# Heat capacity at 300 K and volume per atom for a set of crystals of space group R3m

The table below lists the heat capacity at 300 K and volume per atom of 8 crystals of space group R3m, as calculated with PET-OMAD-S in UPET.

```
crystal    isobaric heat capacity at 300 K (J/(K·mol of atoms))  volume per atom (Å³)
InBAsN                                                    18.74                14.778
Al3InAs4                                                  22.70                24.156
ZnCdTe2                                                   24.31                31.074
GaTlAsP                                                   23.29                24.901
Si3Ge                                                     20.92                20.599
Al4SbAs2P                                                 22.10                23.647
GaAl3As4                                                  22.52                22.860
KNbO3                                                     20.26                12.869
```

Crystals with a higher heat capacity at 300 K mostly have a larger volume per atom as well. This does not hold for GaAl3As4 and Al4SbAs2P. The heat capacity at 300 K of GaAl3As4 is higher (22.52 J/(K·mol of atoms) against 22.10 J/(K·mol of atoms)), but its volume per atom is smaller (22.860 Å³ against 23.647 Å³).